Below are calculated values for 7 crystals of space group I-42m. The table gives the minimum direct gaps, computed with HSEsol in VASP. All structures come from an earlier relaxation with PBE. The mean atomic mass comes from the formula, not from the calculations.

| crystal | mean atomic mass (u) | minimum direct gap (eV) |
|---|---|---|
| TiCdCu2Te4 | 100 | 1.292 |
| LaLuAl2O6 | 46 | 5.319 |
| CsRbHf2Cu2N4 | 76 | 1.845 |
| LaAl2BiO6 | 50 | 3.759 |
| Zr2HfTiO8 | 45 | 5.181 |
| Cu2ZnSnSe4 | 78 | 0.406 |
| ZrHf2TiO8 | 52 | 5.080 |

- As a tendency, the mean atomic mass is lower in crystals whose minimum direct gap is larger.
- TiCdCu2Te4 and Cu2ZnSnSe4 break the tendency. With 1.292 eV, TiCdCu2Te4 has a larger minimum direct gap than Cu2ZnSnSe4, which has 0.406 eV. Yet the mean atomic mass of TiCdCu2Te4, 100 u, is higher than that of Cu2ZnSnSe4, 78 u.
- At the top of the range in minimum direct gap is LaLuAl2O6, with 5.319 eV. At the bottom is Cu2ZnSnSe4, with 0.406 eV.
- Of the crystals in the table, 4 contain oxygen. They average 4.835 eV in minimum direct gap. The remaining crystals average 1.181 eV.

Not every crystal here is known to exist. Some are only hypothetical, and the calculations cannot tell which can be made.